Calculated ionisation energy, band gap and electron affinity of films that contain oxygen

For 6 films that contain oxygen, the ionisation energy, band gap and electron affinity were calculated with the unnamed plane-wave code at the r2SCAN+D3(BJ)-ATM level and are given in the table. The calculations used crystal structures relaxed with PBEsol.

```
crystal        crystal structure                     film  ionisation energy (eV)  band gap (eV)  electron affinity (eV)
Gd2SeO2(0001)                  –  12 Å, Se at the surface                   6.642           1.24                     5.4
AlAsN2O(010)                  Cc                    5.8 Å                   6.390           2.22                     4.2
BaScIO2(100)                Cmcm                    6.0 Å                   6.214           2.68                     3.5
Gd2O3(0001)                    –   12 Å, O at the surface                   6.104           4.18                     1.9
TiVO4(100)               P-42_1m                    9.1 Å                   5.773           0.32                     5.5
SnSiO4(001)              P-42_1m                   11.9 Å                   5.413           0.54                     4.9
```

Crystals with a larger band gap mostly have a smaller electron affinity. Gd2SeO2(0001) has a larger band gap than SnSiO4(001) (1.24 eV against 0.54 eV), but its electron affinity is larger (5.4 eV against 4.9 eV). The largest band gap in the table is that of Gd2O3(0001), 4.18 eV, and the smallest is that of TiVO4(100), 0.32 eV.